# Computed formation energy, maximum zone-centre phonon frequency without LO shift, bulk modulus and Young's modulus: crystals that contain selenium

We calculated the formation energy, maximum zone-centre phonon frequency without LO shift, bulk modulus and Young's modulus for 9 crystals that contain selenium and collected the results in the table below. The method was rev-vdW-DF2, and the program was VASP 6.6.1.

| crystal | structure | formation energy (eV/atom) | max. phonon at Γ, no LO shift (cm⁻¹) | bulk modulus (GPa) | Young's modulus (GPa) |
|---|---|---|---|---|---|
| Hf2Se3S | P3m1 | -1.44 | 298.3 | 35.78 | 61.7 |
| PtSe2 | CdI2 type | -0.38 | 212.7 | 59.84 | 92.4 |
| Sn2H2Se | C2/m | 0.01 | 1254.0 | 16.01 | 24.5 |
| NbPtSe2S2 | P3m1 | -0.69 | 344.5 | 44.34 | 70.9 |
| TiPtSe2S2 | Cm | -0.83 | 401.8 | 40.26 | 57.8 |
| Al2SeS | Cm | -0.82 | 464.1 | 23.28 | 36.1 |
| Al2TeSe | P6_3mc | -0.53 | 435.4 | 26.79 | 39.9 |
| As4Se3 | R-3m | -0.09 | 261.4 | 47.06 | 72.7 |
| Ge2SeS | Pmn2_1 | -0.31 | 291.1 | 28.96 | 48.9 |

As a rule, a higher maximum zone-centre phonon frequency without LO shift went along with a lower Young's modulus in this table. The rule was a tendency, and it had exceptions. Not all crystals followed this. Compared with Ge2SeS, NbPtSe2S2 had a higher maximum zone-centre phonon frequency without LO shift, 344.5 cm⁻¹ against 291.1 cm⁻¹, and still a higher Young's modulus, 70.9 GPa against 48.9 GPa. The maximum zone-centre phonon frequency without LO shift was highest for Sn2H2Se at 1254.0 cm⁻¹ and lowest for PtSe2 at 212.7 cm⁻¹.